# Density of states near the Fermi level and change in volume per atom for a set of silicon-doped crystals that contain niobium

Given below are density of states near the Fermi level and change in volume per atom of 11 silicon-doped crystals that contain niobium, as calculated with PBEsol using the unnamed code.

```
crystal  crystal structure                      defect  DOS within 0.4 eV of the Fermi level (states/eV per atom)  change in volume (%)
NbAl2Ni              I-4m2  Si-doped, cell of 36 atoms                                                       0.81                  -0.5
Nb4C3                 R-3m  Si-doped, cell of 28 atoms                                                       0.38                   3.3
Nb5C2N3              P-6m2  Si-doped, cell of 40 atoms                                                       0.46                   2.5
NbAlRu2            Heusler  Si-doped, cell of 32 atoms                                                       0.25                  -0.5
Nb2GaC            P6_3/mmc  Si-doped, cell of 32 atoms                                                       0.40                  -0.5
Nb2AsP                Imm2  Si-doped, cell of 36 atoms                                                       0.36                  -0.2
Nb                     bcc  Si-doped, cell of 32 atoms                                                       1.24                  -1.0
TaNbP2                  Cm  Si-doped, cell of 36 atoms                                                       0.29                   0.3
TaNbAsP               Imm2  Si-doped, cell of 36 atoms                                                       0.25                  -0.2
NbAl3               I4/mmm  Si-doped, cell of 36 atoms                                                       0.16                  -0.6
TaNbC2                R-3m  Si-doped, cell of 28 atoms                                                       0.34                   3.5
```

The change in volume per atom and the density of states near the Fermi level appear unrelated here. Si-doped Nb has the highest density of states near the Fermi level in the table, at 1.24 states/eV per atom. Si-doped NbAl3 has the lowest, at 0.16 states/eV per atom.